Below are 15 crystals of space group P2/c that contain oxygen with their lattice parameter c and band gap. All values were calculated with HSE06 using the unnamed plane-wave code.

```
crystal	c (Å)	band gap (eV)
AlGaCu2O4	5.05	2.95
CuWO4	5.09	3.07
MnWO4	4.98	3.08
NbBiO4	5.36	3.34
NiWO4	4.90	3.61
NbTlO4	5.20	3.62
ZnMoO4	4.85	3.74
NbGaO4	4.94	4.75
NbInO4	5.14	4.87
MgWO4	4.92	4.95
TaGaO4	4.96	5.20
ScNbO4	5.08	5.20
TaInO4	5.16	5.34
YTaO4	5.29	5.76
ScTaO4	5.11	5.83
```

Band gap does not follow lattice parameter c in any clear way across these crystals.